Table: density and formation energy for crystals of space group I4mm

For 15 crystals of space group I4mm I calculated the density and formation energy with LDA, using GPAW 26.7.0, and the following table sets out the results. One column differs from the others: the mean atomic mass is given by the formula, not by the calculations.

| crystal | density (g/cm³) | mean atomic mass (u) | formation energy (eV/atom) |
|---|---|---|---|
| LuYMgO4 | 7.473 | 50.3 | −3.4217 |
| HfWO5 | 5.617 | 63.2 | −2.8530 |
| BaTi2PbO6 | 7.274 | 53.6 | −3.0482 |
| LuNiPtSi2 | 10.617 | 97.0 | −0.8434 |
| MoSiGe | 7.890 | 65.6 | −0.3910 |
| CsPtGe3 | 8.395 | 109.2 | −0.2342 |
| TaNbMoC3 | 10.706 | 67.6 | −0.4343 |
| TaNbVC3 | 9.836 | 60.1 | −0.5793 |
| ScAlInN3 | 5.997 | 38.1 | −1.1460 |
| In4Bi3Sb | 8.975 | 151.0 | 0.0018 |
| LaNiPtSi2 | 8.916 | 89.8 | −0.9025 |
| Cu2AuPdSn2 | 11.190 | 111.3 | −0.2137 |
| BaVZnO4 | 5.645 | 45.4 | −2.2465 |
| SrPtGe3 | 8.427 | 100.1 | −0.6908 |
| TiWO5 | 4.393 | 44.5 | −2.6885 |

On the whole, crystals with a higher mean atomic mass also have a higher formation energy, though the rule is not strict. I would point to BaTi2PbO6 and ScAlInN3 as a case that goes against this. Although BaTi2PbO6 has the higher mean atomic mass (53.6 u, compared with 38.1 u), its formation energy (−3.0482 eV/atom) is lower than that of ScAlInN3 (−1.1460 eV/atom). Of the crystals in the table, 5 contain oxygen. Their mean formation energy is −2.8516 eV/atom, against −0.5433 eV/atom for the remaining ones. At one end of the range in formation energy stands In4Bi3Sb with 0.0018 eV/atom, at the other LuYMgO4 with −3.4217 eV/atom.